Below are rev-vdW-DF2 values of electron affinity, energy above the bulk and ionisation energy for 9 sheets that contain thallium, obtained with Quantum ESPRESSO 7.5.

| crystal | form | electron affinity (eV) | energy above the bulk (J/m²) | ionisation energy (eV) |
|---|---|---|---|---|
| TlI | 2 layers | 3.0 | 0.31 | 5.285 |
| TlF | 3 layers | 2.7 | 0.24 | 5.813 |
| Tl2O | single layer | 4.0 | 0.29 | 4.994 |
| TlAuI4 | 2 layers | 5.7 | 0.20 | 5.977 |
| Ti2Tl2AsPSe10 | single layer | 4.9 | 0.28 | 5.886 |
| TlGeF3 | 2 layers | 2.6 | 0.25 | 6.099 |
| Al2InTlBr8 | single layer | 3.9 | 0.22 | 6.241 |
| AlTlBr4 | single layer | 3.8 | 0.22 | 6.501 |
| Tl4O3 | single layer | 3.7 | 0.32 | 4.785 |

Ionisation energy and energy above the bulk tend to move in opposite directions across the table. The trend does not hold for Al2InTlBr8 and TlAuI4: with a higher ionisation energy (6.241 eV against 5.977 eV), Al2InTlBr8 has a higher energy above the bulk (0.22 J/m² against 0.20 J/m²).